# Calculated density and elastic constant C12 of crystals that contain copper

For 13 crystals that contain copper, the table gives the density and elastic constant C12. These are calculated values, obtained with PET-OMat-S in UPET 0.3.1. No calculation is behind the mean atomic mass. It is fixed by the composition given in the formula.

```
crystal              structure  density (g/cm³)  mean atomic mass (u)  C12 (GPa)
In2CuAg                  P-6m2             8.42                100.26         88
MgCdCu2O4                  R3m             5.25                 40.98         93
LaCoCuSi2                I-4m2             6.34                 63.51         62
CoCuRhMo                 I-4m2            10.30                 80.33        215
MnFeNi3Cu3               P-4m2             8.51                 59.69        131
CaCdCu4Sn2S8             P-42m             4.21                 56.29         55
Co3Cu3Pt2                 P4mm            12.51                 94.70        139
NiCuRuMo                 F-43m            10.02                 79.81        244
ZnCuH3        cubic perovskite             5.04                 26.39         71
Cu2GePbSe4                 I-4             5.76                 90.35         42
Ni7CuC2                 P4/mmm             7.94                 49.84        204
NiCuRh                    P3m1             9.99                 75.05        128
In4NiCu                 P4/mmm             7.75                 96.92         46
```

The highest elastic constant C12 in the table belongs to NiCuRuMo, at 244 GPa. At the other end, Cu2GePbSe4 has the lowest elastic constant C12, at 42 GPa. Looking down the table, you will see that a higher elastic constant C12 mostly comes with a higher density, although not in every case.

Compare NiCuRh with Ni7CuC2. The density is 9.99 g/cm³ for NiCuRh and 7.94 g/cm³ for Ni7CuC2, so NiCuRh has the higher density. Even so, its elastic constant C12 is lower: 128 GPa against 204 GPa. Although the density of NiCuRuMo (10.02 g/cm³) nearly matches that of NiCuRh (9.99 g/cm³), the elastic constant C12 of NiCuRuMo is 244 GPa, well away from the 128 GPa of NiCuRh.